## Results for sheets that contain selenium: band gap and ionisation energy

The table lists band gap and ionisation energy for 9 sheets that contain selenium, calculated with HSEsol in VASP. The crystal structures had been relaxed with PBE+D3(BJ) before these calculations.

<table>
<tr><th>crystal</th><th>form</th><th>band gap (eV)</th><th>ionisation energy (eV)</th></tr>
<tr><td>Al2SeS</td><td>single layer</td><td>2.773</td><td>6.65</td></tr>
<tr><td>GeAsSe</td><td>2 layers</td><td>2.459</td><td>6.21</td></tr>
<tr><td>GaSe</td><td>2 layers</td><td>2.251</td><td>5.96</td></tr>
<tr><td>MoSe2</td><td>single layer</td><td>2.139</td><td>5.81</td></tr>
<tr><td>WSe2</td><td>2 layers</td><td>1.774</td><td>5.43</td></tr>
<tr><td>WMoSe4</td><td>3 layers</td><td>1.459</td><td>5.37</td></tr>
<tr><td>PtSe2</td><td>parallel, Se over Pt</td><td>1.182</td><td>5.70</td></tr>
<tr><td>ZrSe2</td><td>3 layers</td><td>0.822</td><td>6.01</td></tr>
<tr><td>Sb2TeSe2</td><td>2 layers</td><td>0.688</td><td>5.41</td></tr>
</table>

Crystals with a larger band gap mostly have a higher ionisation energy as well. An exception appears with WSe2 (band gap 1.774 eV, ionisation energy 5.43 eV) and ZrSe2 (band gap 0.822 eV, ionisation energy 6.01 eV): the crystal with the larger band gap, WSe2, has the lower ionisation energy. The ionisation energy ranges from 5.37 eV for WMoSe4 up to 6.65 eV for Al2SeS.